# Crystals with the half-Heusler structure: volume per atom, minimum optical phonon frequency and formation energy

Below are 20 crystals with the half-Heusler structure with their volume per atom, minimum optical phonon frequency and formation energy. We computed them with MACE-MPA-0, using MACE.

```
crystal  volume per atom (Å³)  min. optical phonon at Γ (cm⁻¹)  formation energy (eV/atom)
SrICl                   36.74                             82.8                      −2.142
KNaSe                   32.78                            120.1                      −1.049
TiPtSi                  17.14                            244.6                      −0.948
LuNiSb                  20.41                            155.0                      −0.897
YPdSn                   25.02                             98.0                      −0.874
MgAlAu                  20.24                            175.6                      −0.408
NbNiSi                  15.07                            210.1                      −0.405
TaNiSi                  14.91                            189.8                      −0.357
NbFeSb                  17.06                            180.7                      −0.335
IrMoSi                  16.80                            224.7                      −0.289
CdPtPb                  24.31                             92.5                      −0.217
RuMoSi                  16.58                            250.9                      −0.203
VFeSb                   16.20                            183.8                      −0.120
NiIrSi                  14.32                            126.3                       0.046
PdMoSi                  16.41                            218.3                       0.120
TiVSi                   17.45                            205.3                       0.337
TiTaSi                  18.35                            133.7                       0.529
NiReAs                  15.15                             75.7                       0.696
NiSiC                   10.41                           −128.9                       0.697
NiGeC                   11.61                             30.3                       0.927
```

The volume per atom and the formation energy mostly run against each other: a larger volume per atom usually means a lower formation energy. The trend fails for TiTaSi and NbNiSi. TiTaSi has the larger volume per atom of the two, 18.35 Å³ against 15.07 Å³. Still, its formation energy is higher, at 0.529 eV/atom against −0.405 eV/atom. A minus sign in the frequency column marks an imaginary frequency. Such a frequency means that this form of the structure is not stable.